# Change in volume per atom and distance to the site's neighbours of point defects in crystals that contain nitrogen

Using UPET 0.3.1 and PET-MAD-S 1.6+D3(BJ), the change in volume per atom and distance to the site's neighbours were calculated for 7 point defects in crystals that contain nitrogen. The results are tabulated below.

| crystal | crystal structure | defect | change in volume (%) | mean distance to neighbours (Å) |
|---|---|---|---|---|
| Sc3In2N5 | R-3m | 20% S | 11.3 | 2.636 |
| Al2PN | P3m1 | Hg-doped, cell of 36 atoms | 1.9 | 2.424 |
| Y3Al2GaIn2N8 | Cm | Ca-doped, cell of 32 atoms | -0.6 | 2.369 |
| YSc4AlN6 | C2 | 4.17% C | 0.5 | 2.236 |
| ScAlN2 | R-3m | Ge-doped, cell of 28 atoms | 0.7 | 2.058 |
| Ge3N4 | P6_3/m | 3.12% O | 0.1 | 1.909 |
| Ga2In5N7 | R3m | 6.67% Ge | -1.6 | 1.897 |

In general, the change in volume per atom rises with the distance to the site's neighbours, though not in every case. Ca-doped Y3Al2GaIn2N8 and Ge-doped ScAlN2 run counter to this tendency. Ca-doped Y3Al2GaIn2N8 has the larger distance to the site's neighbours of the two, 2.369 Å against 2.058 Å, but a smaller change in volume per atom, -0.6 % against 0.7 %.